For this comparison I took 11 crystals of 5 elements and calculated their volume per atom, band gap, formation energy and density with PBEsol, using GPAW 26.7.0.

```
crystal	structure	volume per atom (Å³)	band gap (eV)	formation energy (eV/atom)	density (g/cm³)
Y2GaRe4GeC2	Amm2	15.821	0.00	-0.2825	11.430
Mg2ZrHfTi2O10	Cm	12.335	3.08	-3.1663	4.830
MgCd3Te2SeS	Pmm2	29.455	0.77	-0.6161	5.129
Zn6Cd6TeSe2S9	P31m	23.067	0.95	-0.6541	4.922
Zn2Cd2Te2SeS	P3m1	27.005	0.62	-0.5077	5.548
ScGe2BiTe4Se	Cm	28.796	0.56	-0.4126	6.334
Ga2Tl2TeSeS2	Pma2	25.332	0.22	-0.4973	6.710
ScZnCdCuS4	I-4	21.058	1.67	-0.9410	4.086
ScNbSiGeTe8	Cm	27.113	0.00	-0.3827	6.428
Zn2CdHgTe2Se2	Pmm2	28.010	0.17	-0.4056	6.350
ZrHfTiSiS8	I-4	18.758	0.51	-1.1649	4.442
```

- On average, the band gap is 0.47 eV for the 7 crystals that contain tellurium and 1.31 eV for the rest.
- Crystals with a higher formation energy mostly turn out to have a smaller band gap.
- MgCd3Te2SeS and ZrHfTiSiS8 break the pattern. With -0.6161 eV/atom, MgCd3Te2SeS has the higher formation energy (against -1.1649 eV/atom for ZrHfTiSiS8), while its band gap of 0.77 eV is larger than the 0.51 eV of ZrHfTiSiS8.